## Crystals of two elements: Poisson's ratio and longitudinal speed of sound

The 12 crystals of two elements in the table below were treated with PBEsol in Quantum ESPRESSO, and their calculated Poisson's ratio and longitudinal speed of sound are listed. The mean atomic mass is not a calculated quantity but follows directly from the chemical formula.

\begin{tabular}{lrrr}
\hline
crystal & Poisson's ratio & mean atomic mass (u) & longitudinal speed of sound (km/s) \\
\hline
BeH2 (rutile) & 0.1885 & 3.7 & 12.7 \\
LiF (rock salt) & 0.2097 & 13.0 & 7.3 \\
Al2S3 (R-3c) & 0.2690 & 30.0 & 7.8 \\
GeO2 (P3\_121) & 0.2351 & 34.9 & 4.1 \\
FeSe2 (Pnnm) & 0.2018 & 71.3 & 6.1 \\
ZnSe (rock salt) & 0.3019 & 72.2 & 4.5 \\
SiSn (Imm2) & 0.2900 & 73.4 & 4.7 \\
CsF (zinc blende) & 0.4353 & 76.0 & 2.3 \\
LaAs (rock salt) & 0.2527 & 106.9 & 4.5 \\
InSb (zinc blende) & 0.2968 & 118.3 & 3.5 \\
ZrPt (Cmcm) & 0.3550 & 143.2 & 4.5 \\
Os7Re (P-6m2) & 0.2299 & 189.7 & 6.0 \\
\hline
\end{tabular}

The highest Poisson's ratio in the table is that of CsF (0.4353), and the lowest is that of BeH2 (0.1885). In general, the Poisson's ratio tends to be lower where the longitudinal speed of sound is higher. The comparison of Al2S3 with Os7Re runs counter to this trend. Although Al2S3 has the higher longitudinal speed of sound of the two (7.8 km/s against 6.0 km/s), its Poisson's ratio is higher (0.2690 against 0.2299).